Point defects in crystals that contain oxygen: gap between filled and empty levels and change in volume per atom

Calculated values, r2SCAN+D3(BJ) in the unnamed plane-wave code: gap between filled and empty levels and change in volume per atom for 10 point defects in crystals that contain oxygen, one row per crystal.

```
crystal  crystal structure                      defect  gap between filled and empty levels (eV)  change in volume (%)
HgO                   Pnma  Cu-doped, cell of 32 atoms                                     1.019                  −2.7
Ca3SnO               Pm-3m   P-doped, cell of 40 atoms                                     0.000                  −1.5
Ba2ZrO4             I4/mmm  Sr-doped, cell of 35 atoms                                     3.651                  −0.9
Bi2O3                 P31c  Ge-doped, cell of 40 atoms                                     1.083                  −0.5
LuVO4               I4_1/a  Ge-doped, cell of 24 atoms                                     0.000                   0.0
MgO              rock salt  Pd-doped, cell of 54 atoms                                     1.792                   1.2
YAlO3                  R32  Ge-doped, cell of 40 atoms                                     0.746                   1.6
SrRu2O6              P-31m   F-doped, cell of 27 atoms                                     0.171                   2.3
ZrHfO4               P-4m2                       25% Y                                     0.000                   2.4
NiO2             CdI2 type  Pt-doped, cell of 27 atoms                                     1.083                   2.7
```

The change in volume per atom of Pt-doped NiO2, 2.7 %, is the largest change in volume per atom here, while that of Cu-doped HgO, −2.7 %, is the smallest change in volume per atom. In these crystals the change in volume per atom and the gap between filled and empty levels look unrelated.